Band gap and electron affinity across single layers

This table gathers the band gap and electron affinity of 9 single layers, all computed at the r2SCAN level with VASP 6.6.1. All structures entered the calculations already relaxed, the relaxation having been done with PBE.

```
crystal    band gap (eV)  electron affinity (eV)
Hf3TeSe4S          0.791                     4.9
TiBrN              0.914                     5.7
ZnO                1.133                     3.3
NbReS4             1.298                     4.6
CoCl2              1.552                     5.4
MoSeS              1.645                     4.2
GeP                1.907                     4.0
As4Se5S            2.110                     3.7
CaMgH4O4           4.212                     0.8
```

- The largest electron affinity in the table belongs to TiBrN (5.7 eV), the smallest to CaMgH4O4 (0.8 eV).
- Where the electron affinity is larger, the band gap is generally smaller.
- One departure from the rule concerns MoSeS and ZnO. Although MoSeS has the larger electron affinity (4.2 eV, compared with 3.3 eV), its band gap of 1.645 eV is larger than the 1.133 eV of ZnO.